The density of states near the Fermi level and Fermi velocity shown for these 17 crystals of two elements are calculated values, obtained with LDA in FLEUR. The atomic positions and cell shapes were taken from PBEsol relaxations done beforehand. The mean atomic mass is not a calculated result. It follows directly from the chemical formula.

```
crystal               mean atomic mass (u)  DOS within 0.2 eV of the Fermi level (states/eV per atom)  mean Fermi velocity (×10⁵ m/s)
LiCu2 (P6/mmm)                       44.68                                                        0.3                           9.836
LiAg2 (P6/mmm)                       74.23                                                        0.3                          11.104
Al2Ni (CdI2 type)                    37.55                                                        0.4                           6.035
NiSn2 (P-3m1)                        98.70                                                        0.4                           8.962
PtB (NiAs type)                     102.95                                                        0.5                           5.526
NbMo (CsCl type)                     94.43                                                        0.6                           8.597
WMo3 (R-3m)                         117.92                                                        0.6                           7.622
NbW (Cmmm)                          138.37                                                        0.6                           7.918
AgW (Cmmm)                          145.86                                                        0.6                           5.903
Ge2Sn (antifluorite)                 87.99                                                        0.6                           9.156
RuW (P4/mmm)                        142.45                                                        1.0                           6.060
Nb3Sn (Cu3Au type)                   99.36                                                        1.0                           3.143
La3Hg (I4/mmm)                      154.33                                                        1.3                           3.738
TaNb (Cmmm)                         136.93                                                        1.4                           5.439
NiRu2 (fluorite)                     86.94                                                        1.6                           3.523
Ni2Pt (P-3m1)                       104.16                                                        1.7                           2.790
HoSb (rock salt)                    143.34                                                        8.8                           0.328
```

Where the Fermi velocity is higher, the density of states near the Fermi level is usually lower. Ge2Sn and Al2Ni do not fit the pattern. The Fermi velocity of Ge2Sn, 9.156 ×10⁵ m/s, is higher than that of Al2Ni, 6.035 ×10⁵ m/s, but its density of states near the Fermi level is higher: 0.6 states/eV per atom versus 0.4 states/eV per atom.